# Computed electron affinity, band gap and ionisation energy: single layers

This table holds calculated electron affinity, band gap and ionisation energy of 10 single layers. Method: r2SCAN, program: the unnamed code. Before these calculations, each structure was relaxed with rVV10.

\begin{tabular}{lrrr}
\hline
crystal & electron affinity (eV) & band gap (eV) & ionisation energy (eV) \\
\hline
BN & 0.8 & 5.25 & 6.1 \\
PdS2 & 4.5 & 1.31 & 5.8 \\
Ge2BrN & 4.4 & 1.28 & 5.7 \\
BAs & 4.1 & 1.01 & 5.2 \\
SnSb2Te4 & 4.2 & 0.82 & 5.0 \\
AlB3P4 & 4.9 & 0.63 & 5.5 \\
FeClO & 6.4 & 0.53 & 7.0 \\
TiGaCl6 & 5.4 & 0.35 & 5.8 \\
FePTe3 & 4.8 & 0.28 & 5.1 \\
Al2Ge2Se5 & 5.2 & 0.25 & 5.5 \\
\hline
\end{tabular}

Crystals with a larger electron affinity mostly have a smaller band gap. The trend fails for PdS2 against BAs. Electron affinity: 4.5 eV and 4.1 eV. Band gap: 1.31 eV and 1.01 eV. So PdS2 has the larger electron affinity, yet its band gap is larger. FeClO is also an exception. Its electron affinity is larger than that of FePTe3 (6.4 eV against 4.8 eV), yet its band gap is larger (0.53 eV against 0.28 eV). 3 crystals here contain boron. Their band gap averages 2.30 eV, against 0.69 eV for the others.